We have now calculated the density and lattice parameter a for 17 crystals of the Cu3Au type, using PBEsol+D3 in GPAW, and the results are collected in the table. We did not calculate the mean atomic mass. It is simply worked out from the formula.

```
crystal,density (g/cm³),mean atomic mass (u),a (Å)
In3Sb,7.5,117,4.682
InAg3,10.7,110,4.087
Ti3Sn,6.5,66,4.063
Ag3Au,13.3,130,4.019
Au3Pd,18.0,174,4.008
Pt3Sn,18.7,176,3.966
Al3Cu,4.2,36,3.863
NiPt3,19.5,161,3.796
Rh3Ir,15.5,125,3.770
CoPd3,11.7,95,3.770
Cu3Pd,10.4,74,3.624
Ni3Pt,13.4,93,3.581
Fe3Ge,8.8,60,3.567
Co3W,13.6,90,3.527
Ni3Ge,9.6,62,3.502
AlCo3,7.9,51,3.499
Ni3Si,8.3,51,3.445
```

NiPt3 comes out on top for density with 19.5 g/cm³, while Al3Cu sits at the bottom with 4.2 g/cm³. As a rough rule here, the higher the mean atomic mass, the higher the density. The trend does not hold for In3Sb compared with Cu3Pd. With 117 u against 74 u, In3Sb has the higher mean atomic mass, but its density of 7.5 g/cm³ is lower than that of Cu3Pd, which is 10.4 g/cm³. The lower density of In3Sb comes entirely from how much space its atoms need. Its volume per atom is 25.7 Å³, against 11.9 Å³ for Cu3Pd, which outweighs the heavier atoms of In3Sb. Likewise, InAg3 has a higher mean atomic mass than Co3W (110 u and 90 u), while its density is lower, with 10.7 g/cm³ for InAg3 and 13.6 g/cm³ for Co3W. InAg3 ends up less dense than Co3W despite its heavier atoms, because its volume per atom is 17.1 Å³ while that of Co3W is 11.0 Å³. The extra room per atom is enough to account for it. The 3 crystals that contain platinum have a mean density of 17.2 g/cm³, compared with 10.4 g/cm³ for the rest.